## Crystals of space group P-6m2: calculated densities of states near the Fermi level

The following values of densities of states near the Fermi level for 8 crystals of space group P-6m2 are calculated, not measured. The calculations used PBE as implemented in PySCF 2.15.1. These calculations start from structures that had already been relaxed with PBE+D3(BJ). The mean atomic mass given for each crystal follows from its formula alone.

| crystal | mean atomic mass (u) | DOS within 0.2 eV of the Fermi level (states/eV per atom) |
|---|---|---|
| ZnSiN2 | 30.37 | 0.27 |
| ReMoSe2S2 | 84.04 | 0.38 |
| Ga2PN | 46.11 | 0.06 |
| ReWTe2Se2 | 130.53 | 0.46 |
| ZnGeN2 | 41.51 | 0.38 |
| TaMoSe2S2 | 83.16 | 0.44 |
| NbMoSe2S2 | 68.49 | 0.46 |
| NbWS4 | 67.50 | 0.42 |

There is a broad tendency for the density of states near the Fermi level and the mean atomic mass to rise together, with some exceptions. NbMoSe2S2 and ReMoSe2S2 run against this trend. The density of states near the Fermi level of NbMoSe2S2 is higher (0.46 states/eV per atom versus 0.38 states/eV per atom), while its mean atomic mass is lower (68.49 u versus 84.04 u).